Here we compare 17 films with (001) faces. For each, the table gives the work function and density of states near the Fermi level. These were calculated with PBEsol, using SIESTA 5.4.2. The atomic positions and cells had already been relaxed with r2SCAN.

| crystal | crystal structure | film | work function (eV) | DOS within 0.2 eV of the Fermi level (states/eV per atom) |
|---|---|---|---|---|
| NiSi(001) | P2_13 | 6.7 Å | 4.6 | 0.4 |
| LaBi(001) | rock salt | 9.8 Å | 3.4 | 0.1 |
| W3Mo2(001) | C2/m | 5.0 Å | 3.4 | 1.0 |
| HfTa2Ge6(001) | C222 | 20.5 Å | 4.2 | 0.5 |
| HfGe2(001) | Cmcm | 9.4 Å | 4.2 | 0.3 |
| WP(001) | Pnma | 9.3 Å | 4.8 | 0.6 |
| CuAg(001) | P2_1/m | 17.9 Å | 4.3 | 0.3 |
| TaNi3(001) | Pmmn | 9.0 Å | 4.2 | 0.6 |
| Cu5Pt(001) | P2/m | 18.7 Å | 5.0 | 0.3 |
| ZrN(001) | rock salt | 20.5 Å | 2.1 | 0.3 |
| BaPtGe(001) | P2_13 | 13.5 Å | 2.5 | 0.4 |
| CoNiB2(001) | P2_1/m | 16.0 Å | 4.3 | 0.5 |
| LaSi(001) | Pnma | 9.0 Å | 2.5 | 0.9 |
| Ti2NbN3(001) | I4/mmm | 6.4 Å | 3.1 | 0.3 |
| ZrTiSi4(001) | C2/m | 14.4 Å | 4.1 | 0.3 |
| CuPSe(001) | Pnma | 8.0 Å | 4.9 | 0.6 |
| YGe3(001) | Cmcm | 3.9 Å | 4.2 | 0.4 |

- The largest work function in the table is that of Cu5Pt(001). The smallest is that of ZrN(001).
- The density of states near the Fermi level does not follow the work function in any clear way. Neither rises nor falls with the other.
- The mean work function is 4.7 eV for the 3 crystals that contain copper. It is 3.7 eV for the others.